# Volume per atom and density in a set of crystals of three elements

For 13 crystals of three elements, the volume per atom and density were calculated with PBE, using VASP, and the results are collected in the following table. The mean atomic mass follows from the formula and is therefore not a calculated result.

| crystal | structure | mean atomic mass (u) | volume per atom (Å³) | density (g/cm³) |
|---|---|---|---|---|
| FeCo3Ge4 | R3 | 65.40 | 12.55 | 8.7 |
| MgCd2Se3 | I4/mmm | 81.01 | 22.86 | 5.9 |
| InSbTe3 | Immm | 123.88 | 35.09 | 5.9 |
| Be3Te2Se | Cmmm | 60.20 | 18.49 | 5.4 |
| HfSiO4 | I4mm | 45.10 | 13.87 | 5.4 |
| Zr4AlCl | F-43m | 71.22 | 22.68 | 5.2 |
| SrRhB3 | Cmmm | 44.59 | 14.28 | 5.2 |
| Mg3Cd2Te5 | R3m | 93.57 | 35.19 | 4.4 |
| SiSbS3 | cubic perovskite | 49.20 | 19.15 | 4.3 |
| Al3BSb2 | P4/mmm | 55.88 | 21.76 | 4.3 |
| CsGe2S2 | Pmc2_1 | 68.46 | 30.33 | 3.7 |
| ScMnS3 | cubic perovskite | 39.21 | 18.65 | 3.5 |
| LiNbO3 | P6/mmm | 29.57 | 16.74 | 2.9 |

Of the crystals listed, Mg3Cd2Te5 has the largest volume per atom, 35.19 Å³, and FeCo3Ge4 the smallest, 12.55 Å³. A tendency can be seen in the table: a higher mean atomic mass mostly comes with a larger volume per atom.

Compare FeCo3Ge4 with ScMnS3. The mean atomic mass is higher for FeCo3Ge4 (65.40 u, against 39.21 u), while the volume per atom of FeCo3Ge4 is smaller (12.55 Å³, against 18.65 Å³). The 3 crystals that contain tellurium have a mean volume per atom of 29.59 Å³, while the others have one of 19.29 Å³.